Here are 16 crystals of space group Pm-3m with their density and volume per atom. The values were calculated with PBE, using VASP. The mean atomic mass column did not need any calculation, since it comes straight from the chemical formula.

| crystal | mean atomic mass (u) | density (g/cm³) | volume per atom (Å³) |
|---|---|---|---|
| CaH4 | 8.82 | 1.00 | 14.61 |
| Al3BP4 | 26.96 | 2.97 | 15.09 |
| Mg2Ti3O3 | 30.03 | 4.03 | 12.37 |
| Na4I | 43.77 | 1.63 | 44.67 |
| Mg5Te3 | 63.04 | 3.80 | 27.52 |
| PtP4 | 63.80 | 5.18 | 20.46 |
| Al3Te3H | 66.39 | 4.38 | 25.17 |
| Cd3S2 | 80.27 | 4.88 | 27.29 |
| LiW3N3 | 85.78 | 13.68 | 10.41 |
| Cs2Ge3 | 96.74 | 3.64 | 44.13 |
| MgTe4 | 106.94 | 4.65 | 38.20 |
| NaOs3F | 122.54 | 12.85 | 15.84 |
| Hf2Sb3 | 144.45 | 7.55 | 31.77 |
| Zr3W3Pb | 147.48 | 10.14 | 24.16 |
| W4Si | 152.69 | 11.57 | 21.92 |
| Lu4Pd | 161.26 | 8.79 | 30.47 |

As a rough guide, the crystals whose mean atomic mass is higher are mostly also the ones whose density is higher. An example that does not fit is Cs2Ge3, whose mean atomic mass of 96.74 u is higher than the 63.80 u of PtP4, while its density, at 3.64 g/cm³, is lower than the 5.18 g/cm³ of PtP4. It may look odd that Cs2Ge3 is less dense than PtP4 when its atoms are heavier. The explanation is that they take up more room, 44.13 Å³ per atom against 20.46 Å³. Density is mean atomic mass over volume per atom, so the extra volume more than makes up for the extra mass. A further case is Hf2Sb3 compared with LiW3N3. Its mean atomic mass is higher, 144.45 u rather than 85.78 u, while its density is lower, 7.55 g/cm³ rather than 13.68 g/cm³. Although the atoms of Hf2Sb3 are heavier than those of LiW3N3, Hf2Sb3 is less dense. Each atom takes up more room, 31.77 Å³ against 10.41 Å³, and because density is mean atomic mass divided by volume per atom, that difference outweighs the larger mass.